This table lists the surface energy and mean nearest-neighbour distance of 12 films that contain gold. All values were calculated with PET-OMat-S in UPET.

```
crystal          crystal structure    film  surface energy (J/m²)  mean nearest-neighbour distance (Å)
NaAuTe(11-20)             P6_3/mmc   7.1 Å                   0.15                                 2.78
Ca3Au(100)                    Pnma   7.8 Å                   0.45                                 3.17
NaCdAu2Ge2(100)               Imm2   6.4 Å                   0.52                                 2.71
NiAuSb2(11-20)               P-3m1   8.4 Å                   0.63                                 2.59
Ga2Au(110)            antifluorite   8.8 Å                   0.64                                 2.65
GaAu(010)                     Pnma   7.5 Å                   0.68                                 2.60
Al4CuAu(110)                  Cmme   8.8 Å                   0.82                                 2.54
AgAu(110)                   P4/mmm   8.2 Å                   0.84                                 2.89
ThAu2Si2(100)               I4/mmm   8.6 Å                   1.08                                 2.61
Au2Pd(001)                    Cmcm   4.1 Å                   1.14                                 2.80
Al3CoAu(11-20)                P3m1   6.1 Å                   1.32                                 2.46
Hf2Au(001)                  I4/mmm  17.6 Å                   2.34                                 2.94
```

In this table, knowing the surface energy of a crystal tells you little about its mean nearest-neighbour distance. The two are not clearly linked. Start with the extremes. Ca3Au(100) has the largest mean nearest-neighbour distance in the table, at 3.17 Å. Al3CoAu(11-20) has the smallest, at 2.46 Å.